# Worked example: the electron affinity, minimum direct gap and ionisation energy of films with (10-10) faces

In this example we consider 6 films with (10-10) faces. For each of them the electron affinity, minimum direct gap and ionisation energy were calculated at the HSE06 level using VASP 6.6.1, and the results are collected in the following table. These calculations start from crystal structures that had been relaxed with LDA.

| crystal | crystal structure | film | electron affinity (eV) | minimum direct gap (eV) | ionisation energy (eV) |
|---|---|---|---|---|---|
| InN(10-10) | wurtzite | 9.1 Å | 4.53 | 1.04 | 5.6 |
| GeS2(10-10) | P3_221 | 11.5 Å | 3.83 | 3.06 | 6.9 |
| Al5InSb6(10-10) | P31m | 13.1 Å | 3.79 | 1.87 | 5.3 |
| InSb(10-10) | wurtzite | 15.7 Å | 3.71 | 1.13 | 4.8 |
| ZnS(10-10) | wurtzite | 13.0 Å | 2.92 | 3.64 | 6.6 |
| AlAs(10-10) | wurtzite | 3.4 Å | 2.85 | 3.34 | 6.1 |

The minimum direct gap ranges from 1.04 eV for InN(10-10) to 3.64 eV for ZnS(10-10). There is a general tendency for the electron affinity to be smaller where the minimum direct gap is larger.

Not every crystal fits this picture. For GeS2(10-10) the minimum direct gap is 3.06 eV, which is larger than the 1.13 eV of InSb(10-10), but for InSb(10-10) the electron affinity is 3.71 eV, and that of GeS2(10-10), 3.83 eV, is larger. Averaged over the 3 crystals that contain indium, the minimum direct gap comes to 1.35 eV, compared with 3.35 eV for the others.